Crystals of three elements and their calculated maximum atomic spin moment and maximum atomic orbital moment

For 16 crystals of three elements, the maximum atomic spin moment and maximum atomic orbital moment were calculated with r2SCAN+SOC, using VASP. The results are given in the table below. The crystal structures had been relaxed with PBEsol before these calculations. The mean atomic mass is given by the formula of each crystal and does not come from the calculations.

```
crystal   structure  max. spin moment of an atom (μB)  max. orbital moment of an atom (μB)  mean atomic mass (u)
VSnO2          R-3m                             1.798                                0.033                 50.41
Pr2SO2        P-3m1                             1.834                                0.310                 69.18
Pr2SeO2       P-3m1                             1.840                                0.307                 78.56
GaCo4Ni3     P4/mmm                             1.843                                0.076                 60.19
Pr2TeO2       P-3m1                             1.868                                0.352                 88.28
CdCoO2       P4/mmm                             2.681                                0.030                 50.84
Fe2CoGe       F-43m                             2.790                                0.040                 60.81
Mn2FeNi        P2/m                             2.790                                0.055                 56.10
FeCo2Ni        P2/m                             2.852                                0.069                 58.10
GaFe3Co4     P4/mmm                             3.008                                0.050                 59.12
FeNiPd2        P2/m                             3.280                                0.053                 81.84
LaMnGe       P4/nmm                             3.486                                0.003                 88.83
GdNbO4       I4_1/a                             6.698                                0.007                 52.36
GdLuO3         P3m1                             6.725                                0.004                 76.04
GdLuO3        P-3m1                             6.726                                0.005                 76.04
Gd2CuO4      I4/mmm                             6.726                                0.011                 63.15
```

The table shows a tendency for the maximum atomic spin moment to be smaller in crystals whose maximum atomic orbital moment is larger. One exception concerns FeCo2Ni and VSnO2. The maximum atomic orbital moment is larger for FeCo2Ni (0.069 μB) than for VSnO2 (0.033 μB), while the maximum atomic spin moment of FeCo2Ni, at 2.852 μB, is larger than that of VSnO2, at 1.798 μB. A further exception is FeNiPd2. Its maximum atomic orbital moment of 0.053 μB is larger than the 0.030 μB of CdCoO2, yet its maximum atomic spin moment, 3.280 μB, is larger than that of CdCoO2 (2.681 μB). The 4 crystals that contain gadolinium have a mean maximum atomic spin moment of 6.719 μB, while the others have a mean of 2.506 μB. For Pr2SO2 1.834 μB, Pr2SeO2 1.840 μB, Pr2TeO2 1.868 μB, where one element is replaced by the next one down its group, the maximum atomic spin moment increases at each step.